**Point defects in crystals that contain zinc and their defect formation energy, maximum shift of a host atom and outward shift of the neighbours**

The table lists 9 point defects in crystals that contain zinc. For each, it gives the defect formation energy, maximum shift of a host atom and outward shift of the neighbours. All values were calculated with PBE in VASP.

```
crystal    crystal structure                                               defect  defect formation energy (eV)  max. shift of a host atom (Å)  mean outward shift of neighbours (Å)
Zn3Se2S               P6_3mc     S-on-Se antisite (site 1 of 2), cell of 36 atoms                        −0.195                            0.1                                  −0.1
ZnBeSe2                 P3m1                         Be vacancy, cell of 35 atoms                         2.926                            0.2                                   0.1
MgZn3O4                I-42m                          O vacancy, cell of 31 atoms                         4.159                            0.3                                  −0.1
ZnAu2SiO4              P-3m1                         Zn vacancy, cell of 31 atoms                         4.682                            0.1                                   0.0
CdZnS2                  P3m1           Cd vacancy (site 4 of 4), cell of 47 atoms                         3.703                            0.2                                  −0.2
Zn4Te2SeS               P3m1           Te vacancy (site 1 of 2), cell of 31 atoms                         2.719                            1.1                                  −0.1
Zn3Cd2S5                 R3m     S-on-Cd antisite (site 1 of 2), cell of 30 atoms                         3.051                            0.4                                   0.0
ZnAl4CdO8              F-43m  O vacancy (next to 3 Al and 1 Cd), cell of 27 atoms                         4.205                            0.6                                  −0.1
ZnHgS2                   R3m                   S-on-Hg antisite, cell of 28 atoms                         2.450                            0.3                                  −0.1
```

Sort the crystals by defect formation energy. The outward shift of the neighbours then shows no clear order. The Zn vacancy in ZnAu2SiO4 has the highest defect formation energy in the table, at 4.682 eV. The S-on-Se antisite in Zn3Se2S has the lowest, at −0.195 eV. Split the table into two groups. The 3 crystals that contain oxygen have a mean defect formation energy of 4.349 eV. The rest average 2.442 eV. Defects are treated as neutral. Any atom added or removed is exchanged with its pure element.